Here we have 8 films with (11-20) faces that contain tellurium. For each one the table gives the ionisation energy and minimum direct gap. These are calculated values, from PBE runs in Quantum ESPRESSO.

| crystal | crystal structure | film | ionisation energy (eV) | minimum direct gap (eV) |
|---|---|---|---|---|
| MgZnTe2(11-20) | P3m1 | 6.7 Å | 5.6 | 2.293 |
| BeTe(11-20) | wurtzite | 16.0 Å | 5.2 | 2.218 |
| AlCuTe2(11-20) | R-3m | 4.0 Å | 5.2 | 1.990 |
| MgCd2Te3(11-20) | P3m1 | 9.3 Å | 5.5 | 1.699 |
| HgZnTe2(11-20) | P3m1 | 6.8 Å | 5.3 | 1.427 |
| Ge2SnTeSe2(11-20) | P3m1 | 4.2 Å | 4.9 | 1.197 |
| InCuTe2(11-20) | P3m1 | 4.4 Å | 4.9 | 1.127 |
| Cd3TeS2(11-20) | P-3m1 | 8.0 Å | 5.1 | 0.345 |

Now compare ionisation energy and minimum direct gap. Crystals with a higher ionisation energy mostly have a larger minimum direct gap as well. This is a tendency, not a strict rule. The trend does not hold for every pair. Compare MgCd2Te3(11-20) with BeTe(11-20). The ionisation energy of MgCd2Te3(11-20) is 5.5 eV, that of BeTe(11-20) is 5.2 eV. But the minimum direct gap of MgCd2Te3(11-20) is smaller, at 1.699 eV against 2.218 eV.